Calculations with HSE06@PBE in GPAW gave ionisation energy, electron affinity and band gap for 11 films that contain chlorine, as tabulated below. The calculations used structures previously relaxed with r2SCAN.

```
crystal         crystal structure    film  ionisation energy (eV)  electron affinity (eV)  band gap (eV)
CsClO3(11-20)                 R3m   6.3 Å                   7.342                   0.816          6.526
BaCl2(010)                   Pnma   7.0 Å                   7.973                   1.553          6.419
NaCl(001)               rock salt  14.0 Å                   7.720                   1.322          6.398
CaClF(11-20)             P6_3/mmc   5.9 Å                   7.727                   1.375          6.352
YClO(100)                  P4/nmm   7.7 Å                   7.685                   1.671          6.014
RbCl(001)               rock salt  10.0 Å                   7.025                   1.032          5.992
CaBrCl(110)                  P2/m  14.2 Å                   7.793                   1.901          5.892
CsGeCl3(11-20)                R3m   3.9 Å                   6.314                   1.967          4.347
CsICl2(10-10)                R-3m   3.6 Å                   7.375                   3.339          4.036
YTeCl(11-20)               P6_3mc   4.2 Å                   6.149                   3.223          2.926
AgCl(001)               rock salt  16.3 Å                   6.641                   4.175          2.467
```

Band gap generally runs against electron affinity: crystals whose electron affinity is larger mostly have a smaller band gap. The tendency does not hold for BaCl2(010) and RbCl(001). With electron affinity values of 1.553 eV and 1.032 eV, the band gap of BaCl2(010) is larger: 6.419 eV against 5.992 eV.